**Crystals that contain titanium: elastic constant C33, elastic constant C13, Young's modulus and maximum zone-centre phonon frequency without LO shift**

In this section we look at 10 crystals that contain titanium, whose elastic constant C33, elastic constant C13, Young's modulus and maximum zone-centre phonon frequency without LO shift were calculated with PET-OMAD-S in UPET and are given in the table below.

```
crystal              C33 (GPa)  C13 (GPa)  Young's modulus (GPa)  max. phonon at Γ, no LO shift (cm⁻¹)
Ti2VCN2 (I4/mmm)           500     126.34                  437.2                                 710.1
Ti2VC2N (P-3m1)            482     173.65                  446.8                                 704.8
TiTa5C6 (P-3m1)            447     214.76                  407.4                                 701.8
Zr2Ti2C3N (R-3m)           425     127.43                  405.3                                 695.0
Ti2MoCN2 (P3m1)            410     199.08                  360.2                                 675.2
HfTi3CN3 (R3m)             436     165.83                  406.9                                 670.6
TiTa2N (P4/nmm)            311     161.19                  184.5                                 641.0
TiTa2Nb2N5 (I4/mmm)        591     135.52                  364.2                                 608.1
Ti3SiB2 (P6_3/mmc)         244     119.40                  180.1                                 592.1
TiMo2 (I4/mmm)             291     132.53                  175.5                                 275.1
```

On the whole, crystals with a higher Young's modulus also tend to have a higher maximum zone-centre phonon frequency without LO shift, although the trend is not without exceptions. The tendency does not hold for Ti2VC2N and Ti2VCN2. With a higher Young's modulus (446.8 GPa against 437.2 GPa), Ti2VC2N still has a lower maximum zone-centre phonon frequency without LO shift (704.8 cm⁻¹ against 710.1 cm⁻¹).

The maximum zone-centre phonon frequency without LO shift is highest for Ti2VCN2, where it reaches 710.1 cm⁻¹, and lowest for TiMo2, where it comes to 275.1 cm⁻¹. For the 6 crystals that contain carbon, the mean maximum zone-centre phonon frequency without LO shift is 692.9 cm⁻¹, and for all the others it is 529.1 cm⁻¹.